### Calculated lattice parameter c and band gap for crystals of space group Cmmm that contain bromine

Here are 9 crystals of space group Cmmm that contain bromine. For each one the table gives the lattice parameter c and band gap. These are calculated values, from PBEsol runs in GPAW. As a rule, PBEsol underestimates band gaps compared with measurement.

| crystal | c (Å) | band gap (eV) |
|---|---|---|
| Cs2Ca2BrCl5 | 5.3502 | 5.042 |
| Cs6BrCl5 | 4.0966 | 4.824 |
| Rb2Ca2BrCl5 | 5.3136 | 4.632 |
| K2Ca2BrCl5 | 5.2829 | 4.451 |
| K6BrCl5 | 3.7591 | 4.422 |
| Rb6BrCl5 | 3.9165 | 4.417 |
| InTl2Br3 | 3.8935 | 1.054 |
| Cs2Ge2BrCl5 | 5.2293 | 0.464 |
| Cs2Sn2BrCl5 | 5.5060 | 0.428 |

The largest lattice parameter c belongs to Cs2Sn2BrCl5, with 5.5060 Å. The smallest lattice parameter c belongs to K6BrCl5, with 3.7591 Å. The lattice parameter c says little about the band gap here. The two do not follow each other in any clear way. Look at this series, where one element moves down a group: K2Ca2BrCl5 5.2829 Å, Rb2Ca2BrCl5 5.3136 Å, Cs2Ca2BrCl5 5.3502 Å. The lattice parameter c rises at every step.